**Maximum zone-centre phonon frequency without LO shift, lattice parameter a and Fermi velocity for a set of crystals with the antifluorite structure**

Calculations with PBEsol in GPAW 26.7.0 were carried out for 9 crystals with the antifluorite structure, and the resulting maximum zone-centre phonon frequency without LO shift, lattice parameter a and Fermi velocity are tabulated below.

```
crystal  max. phonon at Γ, no LO shift (cm⁻¹)  a (Å)  mean Fermi velocity (×10⁵ m/s)
Co2P                                   421.22   5.11                           4.743
Ga2Pt                                  174.23   5.93                          10.698
Ga2Au                                  153.57   6.10                          11.349
Mg2Pt                                  279.42   6.22                           9.793
Zn2Sn                                  147.73   6.31                          11.302
In2Pt                                  140.81   6.36                          11.507
Mg2Sb                                  188.65   6.83                           7.745
Cd2Pb                                   94.30   6.95                           9.778
In2Pb                                   90.20   7.23                           7.733
```

The maximum zone-centre phonon frequency without LO shift ranges from 90.20 cm⁻¹ for In2Pb to 421.22 cm⁻¹ for Co2P. The lattice parameter a and the maximum zone-centre phonon frequency without LO shift are seen to move in opposite directions in most cases, so that crystals with a larger lattice parameter a tend to show a lower maximum zone-centre phonon frequency without LO shift. An exception to this is found in Mg2Pt and Ga2Pt. The lattice parameter a of Mg2Pt is larger (6.22 Å against 5.93 Å), yet its maximum zone-centre phonon frequency without LO shift is higher, at 279.42 cm⁻¹ compared with 174.23 cm⁻¹.